Change in volume per atom and distance to the site's neighbours across point defects in crystals that contain arsenic

Below are change in volume per atom and distance to the site's neighbours of 8 point defects in crystals that contain arsenic. All values come from r2SCAN calculations in the unnamed code.

| crystal | crystal structure | defect | change in volume (%) | mean distance to neighbours (Å) |
|---|---|---|---|---|
| MgSnAsP | I2_12_12_1 | Bi-doped, cell of 32 atoms | 1.2 | 2.74 |
| AlGaInAsP2 | Cm | Te-doped, cell of 36 atoms | 2.7 | 2.74 |
| Al3Ga4As7 | R3m | Sn-doped, cell of 42 atoms | 1.7 | 2.66 |
| Al2AsP | P3m1 | S-doped, cell of 48 atoms | −0.3 | 2.46 |
| In2AsP | P3m1 | 8.33% Si | −0.1 | 2.57 |
| ZnCdAs4 | F222 | Te-doped, cell of 24 atoms | 2.4 | 2.79 |
| Ga3SbAs2 | P3m1 | 25% C | −8.5 | 2.22 |
| Ga2In5As5P2 | R3m | Pb-doped, cell of 56 atoms | 0.9 | 2.70 |

The largest change in volume per atom is found for Te-doped AlGaInAsP2 and the smallest change in volume per atom for Ga3SbAs2 with 25% C, at 2.7 % and −8.5 %. In most cases, the distance to the site's neighbours increases as the change in volume per atom does. An exception: the change in volume per atom of Te-doped AlGaInAsP2 is larger than that of Te-doped ZnCdAs4 (2.7 % against 2.4 %), whereas its distance to the site's neighbours is smaller (2.74 Å against 2.79 Å).